I ran PBEsol calculations in VASP 6.6.1 for 9 crystals of two elements. The table gives their density of states near the Fermi level, mean nearest-neighbour distance and formation energy.

| crystal | structure | DOS within 0.2 eV of the Fermi level (states/eV per atom) | mean nearest-neighbour distance (Å) | formation energy (eV/atom) |
|---|---|---|---|---|
| Zr3Bi | P6_3/mmc | 1.193 | 3.10 | −0.253 |
| Ba3C | P6_3/mcm | 0.867 | 2.74 | 0.305 |
| InNi2 | C2/m | 0.817 | 2.46 | −0.025 |
| BiSb | zinc blende | 0.511 | 3.05 | 0.318 |
| CaGa2 | P6/mmm | 0.441 | 2.73 | −0.512 |
| Al5Ir | Pmmm | 0.374 | 2.66 | −0.306 |
| Zn3Ag5 | Pm | 0.275 | 2.71 | −0.044 |
| CsC8 | P6/mmm | 0.222 | 1.64 | −0.092 |
| Zn3P2 | P-3m1 | 0.202 | 2.45 | −0.068 |

Crystals with a larger mean nearest-neighbour distance mostly have a higher density of states near the Fermi level as well. It is a tendency, not a strict rule. Against this, CaGa2 has a larger mean nearest-neighbour distance than InNi2 (2.73 Å against 2.46 Å). Its density of states near the Fermi level, 0.441 states/eV per atom, is lower than that of InNi2, 0.817 states/eV per atom. With 2.46 Å and 2.45 Å, InNi2 and Zn3P2 are close in mean nearest-neighbour distance. In density of states near the Fermi level they are not, at 0.817 states/eV per atom against 0.202 states/eV per atom.